For 9 crystals that contain germanium, the table gives the band gap and effective hole mass as calculated with rev-vdW-DF2 in CP2K. The crystal structures used here are relaxed beforehand with r2SCAN. The column for mean atomic mass comes from the formula alone.

| crystal | band gap (eV) | hole mass (mₑ) | mean atomic mass (u) |
|---|---|---|---|
| In2Ge2O7 (Fd-3m) | 1.329 | 1.755 | 44.3 |
| Si3GeO8 (P2/m) | 3.905 | 1.299 | 23.7 |
| HfGeTe4 (Cmc2_1) | 0.417 | 0.383 | 126.9 |
| ZrGeTe4 (Cmc2_1) | 0.356 | 0.382 | 112.4 |
| ZnGePbSe4 (I-4) | 0.612 | 0.845 | 94.4 |
| GeSnC2 (Cm) | 2.130 | 0.393 | 53.8 |
| Si5GeN8 (Pm) | 4.064 | 1.042 | 23.2 |
| Si3GeO8 (C2) | 4.750 | 2.265 | 23.7 |
| GeSnO4 (Pnc2) | 1.321 | 2.107 | 42.6 |

At the top of the range for effective hole mass stands Si3GeO8 (C2) with 2.265 mₑ. At the bottom stands ZrGeTe4 with 0.382 mₑ. Most crystals that have a larger effective hole mass show a lower mean atomic mass. The tendency does not hold for GeSnO4 and Si5GeN8. With 2.107 mₑ against 1.042 mₑ, GeSnO4 has the larger effective hole mass, yet its mean atomic mass (42.6 u) is higher than that of Si5GeN8 (23.2 u). On average, the effective hole mass comes to 1.857 mₑ for the 4 crystals that contain oxygen and to 0.609 mₑ for the rest.